Table: density of states near the Fermi level and mean nearest-neighbour distance for crystals that contain indium

We calculated the density of states near the Fermi level and mean nearest-neighbour distance of 10 crystals that contain indium with PBEsol, using VASP 6.6.1. The results are collected in the table. Unlike the other columns, the mean atomic mass needs no calculation. The formula gives it.

| crystal | structure | mean atomic mass (u) | DOS within 0.2 eV of the Fermi level (states/eV per atom) | mean nearest-neighbour distance (Å) |
|---|---|---|---|---|
| Ga2In2AsN3 | Pm | 60.8 | 0.1 | 2.03 |
| Ti4AlInN2 | P-6m2 | 45.2 | 0.5 | 2.27 |
| In3Ag3Bi2N2 | P4mm | 111.4 | 0.4 | 2.41 |
| In3B2Sb3As2 | R3m | 88.1 | 0.3 | 2.46 |
| In4Sb2PN | R3m | 93.5 | 0.2 | 2.51 |
| InCuAgPt | Pmmm | 120.3 | 0.4 | 2.77 |
| InAuSi | I4mm | 113.3 | 0.4 | 2.80 |
| In2Ag2Au3Sb3 | Pm | 140.2 | 0.4 | 2.82 |
| In2Cd4AgIr | R3m | 122.4 | 0.4 | 2.86 |
| Ce3In | Cu3Au type | 133.8 | 3.3 | 3.32 |

For Ce3In the mean nearest-neighbour distance is 3.32 Å. No crystal in the table goes above that. For Ga2In2AsN3 it is 2.03 Å, and none goes below. There is a trend here. As the mean nearest-neighbour distance goes up, the mean atomic mass tends to go up too. Expect some exceptions. Not every pair follows the trend. For Ti4AlInN2 the mean nearest-neighbour distance is 2.27 Å and the mean atomic mass is 45.2 u. For Ga2In2AsN3 they are 2.03 Å and 60.8 u. So Ti4AlInN2 has the larger mean nearest-neighbour distance, but its mean atomic mass is lower.